Calculated values of effective hole mass and band gap for crystals that contain chlorine

The following table contains the calculated effective hole mass and band gap for 12 crystals that contain chlorine. All values were obtained with LDA in the unnamed plane-wave code.

| crystal | hole mass (mₑ) | band gap (eV) |
|---|---|---|
| BaBiClO2 (Cmcm) | 2.5 | 3.26 |
| Pb4ICl7 (Pm) | 1.6 | 2.94 |
| ZrPCl (P3m1) | 1.1 | 1.56 |
| CsPbBrCl2 (P4/mmm) | 0.1 | 1.24 |
| Cs2TiI4BrCl (Cm) | 0.5 | 0.50 |
| Cs2Pb2I3Cl3 (Pmmm) | 0.1 | 1.18 |
| Cs2TiBrCl5 (I4mm) | 1.0 | 1.71 |
| Cs2Pb2I2BrCl3 (Pmmm) | 0.1 | 1.09 |
| CsPbBr2Cl (P4/mmm) | 0.1 | 1.21 |
| Rb2TeBrCl5 (I4mm) | 1.3 | 2.00 |
| Cs2TiI2BrCl3 (Cm) | 0.5 | 0.56 |
| Ba4I5Cl3 (Pm) | 0.9 | 3.33 |

The mean effective hole mass was 0.3 mₑ among the 7 crystals that contain caesium and 1.5 mₑ among those that did not. When the crystals were compared pairwise, the one with the larger effective hole mass usually also had the larger band gap. The trend was broken by Cs2TiI4BrCl and CsPbBrCl2: although the effective hole mass was larger for Cs2TiI4BrCl (0.5 mₑ) than for CsPbBrCl2 (0.1 mₑ), the band gap of Cs2TiI4BrCl was smaller, at 0.50 eV against 1.24 eV.

Calculations of this kind do not show whether all of these crystals can be made, and some of them exist only on paper.